## Density of states near the Fermi level, density and lattice parameter a across a set of crystals of space group I4/mmm that contain nickel

For this report, 7 crystals of space group I4/mmm that contain nickel were studied. Their density of states near the Fermi level, density and lattice parameter a, as calculated with optB88-vdW in SIESTA 5.4.2, are shown in the table.

```
crystal    DOS within 0.2 eV of the Fermi level (states/eV per atom)  density (g/cm³)   a (Å)
LuNi2B2C                                                        0.50             8.45  3.4680
NiIr2Si6                                                        0.29             7.40  4.0116
LuGa2Ni2C                                                       0.46             8.19  3.5343
LuNi2P2C                                                        0.51             7.53  3.6640
Co2NiSi6                                                        0.27             4.80  3.8327
SrNi2Ge2                                                        0.66             6.40  4.1980
TaAl2Ni                                                         0.88             8.13  3.8970
```

Looking at the lattice parameter a, the two ends of the range are SrNi2Ge2 with 4.1980 Å and LuNi2B2C with 3.4680 Å. On the whole, the density tends to be lower where the lattice parameter a is larger. NiIr2Si6 and Co2NiSi6 go against this tendency. NiIr2Si6 has the larger lattice parameter a of the two (4.0116 Å against 3.8327 Å), but its density (7.40 g/cm³) is higher than that of Co2NiSi6 (4.80 g/cm³). Taking only the 3 crystals that contain lutetium, the mean lattice parameter a comes out as 3.5554 Å, compared with 3.9848 Å for the remaining ones.

These results do not show whether each crystal can be produced in practice, and some of the structures exist only on paper.